Calculated density and volume per atom of crystals of space group P2

The table lists the density and volume per atom of 19 crystals of space group P2, which we calculate with SevenNet-l3i5 in SevenNet. We take the mean atomic mass from the formula, not from the calculations.

```
crystal    density (g/cm³)  mean atomic mass (u)  volume per atom (Å³)
Co2WMoO8             6.375                 43.80                11.411
Ge3SnO8              6.290                 38.72                10.221
MgCdW2O8             7.073                 52.70                12.372
TiTaNbSi6            6.207                 54.47                14.572
TiSiO4               2.285                 23.32                16.952
Lu2TaNbO8            8.576                 62.65                12.130
LaYNb2O8             5.595                 45.13                13.395
NdYTa2O8             7.624                 60.25                13.123
HfSi2GeO8            5.703                 36.27                10.561
HfTiVWO8             6.286                 49.09                12.970
BaCaAl7Ga            3.215                 43.60                22.523
LaYTa2O8             7.413                 59.81                13.397
GeSn                 6.659                 95.67                23.857
LaYTaNbO8            6.509                 52.47                13.386
ZrSiO4               2.625                 30.55                19.329
NbVMoSi6             5.481                 45.37                13.743
LaScTa2O8            7.090                 56.15                13.150
ZrSiGeO6             2.837                 31.99                18.725
HfSiGeS6             2.603                 52.40                33.420
```

Sorting the rows by density shows that the mean atomic mass mostly grows along with it, so a higher density tends to mean a higher mean atomic mass. Ge3SnO8 and HfSiGeS6 go against this tendency: Ge3SnO8 has the higher density (6.290 g/cm³ against 2.603 g/cm³), yet its mean atomic mass is lower, 38.72 u against 52.40 u.

Density divides mean atomic mass by volume per atom, and HfSiGeS6 loses on volume: 33.420 Å³ against 10.221 Å³ for Ge3SnO8. That is why it is less dense despite its heavier atoms. Of all entries, Lu2TaNbO8 shows the highest density (8.576 g/cm³) and TiSiO4 the lowest density (2.285 g/cm³).